Films with (010) faces: surface energy, mean nearest-neighbour distance and work function

Using SIESTA with optB88-vdW, we calculated the surface energy, mean nearest-neighbour distance and work function of 7 films with (010) faces. Here are the numbers.

```
crystal	crystal structure	film	surface energy (J/m²)	mean nearest-neighbour distance (Å)	work function (eV)
CoNiCu(010)	Imm2	8.8 Å	2.42	2.447	4.7
TiMoSi2(010)	P2_1/m	9.9 Å	2.09	2.482	4.5
Ni2SiGe(010)	Pmn2_1	10.7 Å	1.84	2.348	4.7
La2AuPt(010)	Amm2	7.9 Å	1.31	2.962	2.5
CdAg2(010)	Immm	8.3 Å	1.10	2.945	4.1
BaN2(010)	C2/c	4.4 Å	0.92	1.754	1.5
In2Pd(010)	I4/mmm	5.5 Å	0.75	2.929	4.1
```

The mean nearest-neighbour distance and the work function appear unrelated in this table, at least in any clear way.